For 11 films with (010) faces that contain nitrogen, the electron affinity and mean nearest-neighbour distance were calculated with PBE using VASP 6.6.1, and the results are collected in the following table.

| crystal | crystal structure | film | electron affinity (eV) | mean nearest-neighbour distance (Å) |
|---|---|---|---|---|
| Lu2In3N5(010) | Immm | 9.5 Å | 3.758 | 2.32 |
| YScInN3(010) | – | 7 Å, Y at the surface | 2.697 | 2.30 |
| ScGaN2(010) | Pmmn | 4.5 Å | 2.281 | 2.14 |
| ScAlGaN3(010) | Imm2 | 4.4 Å | 2.578 | 2.08 |
| GaInN2(010) | Pmc2_1 | 11.8 Å | 4.620 | 2.00 |
| GeSnN2(010) | Ima2 | 11.7 Å | 3.786 | 1.94 |
| ZrWN2O2(010) | Pc | 10.2 Å | 4.970 | 1.94 |
| MgGeN2(010) | Pna2_1 | 13.3 Å | 3.366 | 1.90 |
| MgSiN2(010) | Pna2_1 | 6.5 Å | 2.779 | 1.78 |
| B2AsN(010) | Cm | 5.6 Å | 4.247 | 1.61 |
| AlAuC2N4(010) | C2/m | 6.3 Å | 2.649 | 1.41 |

No clear relation between the electron affinity and the mean nearest-neighbour distance is apparent in this table. YScInN3(010) and AlAuC2N4(010) have almost the same electron affinity, 2.697 eV and 2.649 eV, yet their values of the mean nearest-neighbour distance differ clearly, at 2.30 Å and 1.41 Å.